We calculated band gap, density and volume per atom for 10 crystals of space group I-4m2 that contain oxygen with PBE, using the unnamed plane-wave code. The table gives the results.

```
crystal   band gap (eV)  density (g/cm³)  volume per atom (Å³)
La2NbO5            0.00             6.55                 14.28
Bi2Te2O            0.00             5.79                 39.51
La2O3              0.00             6.29                 17.21
TaNbO              0.00             9.04                 17.76
Zn2Cd3O5           0.00             6.11                 14.89
MgZn2O3            1.39             4.58                 12.27
Zn3S2O             1.11             4.45                 17.18
Zn5S3O2            0.84             4.54                 16.64
Mg2ZnO3            2.24             3.66                 12.25
NiGe3O4            0.59             3.15                 22.47
```

Crystals with a larger band gap mostly have a lower density. MgZn2O3 departs from this. Its band gap is larger than that of NiGe3O4 (1.39 eV against 0.59 eV), yet its density is higher (4.58 g/cm³ against 3.15 g/cm³). Averaged over the 5 crystals that contain zinc, the band gap is 1.12 eV. For the rest it is 0.12 eV. PBE usually gives band gaps smaller than those measured. The densities here are probably slightly too low, as PBE usually gives slightly larger volumes than measured.